Calculation setup: PET-OMat-S, code UPET. The table gives maximum shift of a host atom, defect formation energy and outward shift of the neighbours for 12 point defects in crystals that contain scandium.

\begin{tabular}{lrrrrr}
\hline
crystal & crystal structure & defect & max. shift of a host atom (Å) & defect formation energy (eV) & mean outward shift of neighbours (Å) \\
\hline
Sc3AlN4 & Pmmm & Sc vacancy (site 1 of 2), +0.75\% biaxial strain in the (100) plane, cell of 31 atoms & 0.12 & 9.09 & 0.1 \\
YSc2N3 & C2/m & Y vacancy, cell of 23 atoms & 0.13 & 8.75 & 0.1 \\
ScN & zinc blende & Sc vacancy, cell of 31 atoms & 0.33 & 5.91 & 0.3 \\
ScAlGaN3 & P3m1 & Ga vacancy, cell of 23 atoms & 0.11 & 5.14 & 0.1 \\
ScGaN2 & R-3m & Ga vacancy, cell of 27 atoms & 0.15 & 4.96 & 0.1 \\
Sc3InN4 & Pm-3m & In-on-Sc antisite, cell of 32 atoms & 0.08 & 4.46 & 0.1 \\
Sc4InN5 & R-3m & N vacancy (site 2 of 3), cell of 29 atoms & 0.10 & 3.63 & 0.1 \\
ScPtSb & half-Heusler & Pt vacancy, cell of 23 atoms & 0.12 & 2.23 & -0.1 \\
ScNbInC & P-6m2 & In vacancy (next to 6 In and 6 Sc), cell of 31 atoms & 0.03 & 1.59 & 0.0 \\
ScZrCu2 & P4/mmm & Sc-on-Cu antisite, cell of 32 atoms & 0.17 & 1.33 & 0.0 \\
Sc2BC2 & I4/mmm & B-on-C antisite, −0.75\% biaxial strain in the (001) plane, cell of 25 atoms & 0.12 & 1.17 & 0.1 \\
ScAl2InO6 & R3 & Al-on-In antisite, cell of 40 atoms & 0.23 & -3.13 & -0.2 \\
\hline
\end{tabular}

Of all entries, the Sc vacancy in ScN has the largest maximum shift of a host atom, at 0.33 Å. The In vacancy in ScNbInC has the smallest, at 0.03 Å. Knowing the maximum shift of a host atom of a crystal here tells you little about its outward shift of the neighbours.

All defects are neutral. Energies refer to atoms exchanged with the pure elements.